## Results for crystals of space group I4/mmm: formation energy and volume per atom

Calculations with SevenNet-l3i5 in SevenNet yield the formation energy and volume per atom of 10 crystals of space group I4/mmm, which the table collects.

```
crystal   formation energy (eV/atom)  volume per atom (Å³)
Co5Ni4                        -0.042                10.677
Ca5S4O                        -2.216                21.731
Al5Ni4                        -0.410                12.598
CaFe2As2                      -0.574                16.705
Cs2RbF3                       -2.681                27.205
TiGa3                         -0.391                15.947
Cs2RbCl3                      -1.988                42.513
Al3W                          -0.236                15.114
Cs2RbBr3                      -1.862                48.462
Pt3W                          -0.270                15.587
```

In most cases, where the volume per atom is larger, the formation energy is lower. The tendency does not hold for Cs2RbBr3 and Ca5S4O. Although Cs2RbBr3 has a larger volume per atom (48.462 Å³, compared with 21.731 Å³), its formation energy is higher: -1.862 eV/atom against -2.216 eV/atom. The tendency also fails for Pt3W and Al5Ni4. Of the two, Pt3W has the larger volume per atom, at 15.587 Å³ against 12.598 Å³, while its formation energy (-0.270 eV/atom) is higher than that of Al5Ni4 (-0.410 eV/atom).